**Density and band gap of crystals with the antifluorite structure**

We calculate the density and band gap of 7 crystals with the antifluorite structure with PBE+D3(BJ), using the unnamed plane-wave code, and collect the results in the table below. Unlike the other columns, the mean atomic mass comes directly from the formula rather than from the calculations.

```
crystal  density (g/cm³)  band gap (eV)  mean atomic mass (u)
Li2S                 1.8            3.3                 15.31
Na2S                 1.9            2.6                 26.01
Mg2Si                2.1            0.2                 25.56
Li2O                 2.1            5.1                  9.96
Be2C                 2.6            1.2                 10.01
Mg2Ge                3.2            0.1                 40.41
Mg2Sn                3.7            0.0                 55.77
```

With 3.7 g/cm³, Mg2Sn tops the table in density, and Li2S comes last with 1.8 g/cm³. The data show a broad trend in which the band gap is smaller where the density is higher. The tendency does not hold for Li2O and Na2S. With a density of 2.1 g/cm³, Li2O exceeds Na2S (1.9 g/cm³) in this respect, but its band gap of 5.1 eV is larger than that of Na2S, which is 2.6 eV. Averaged over the 3 crystals that contain magnesium, the density is 3.0 g/cm³, compared with 2.1 g/cm³ for the rest. Moving one element down its group gives the series Mg2Si 2.1 g/cm³, Mg2Ge 3.2 g/cm³, Mg2Sn 3.7 g/cm³, and the density grows at each step.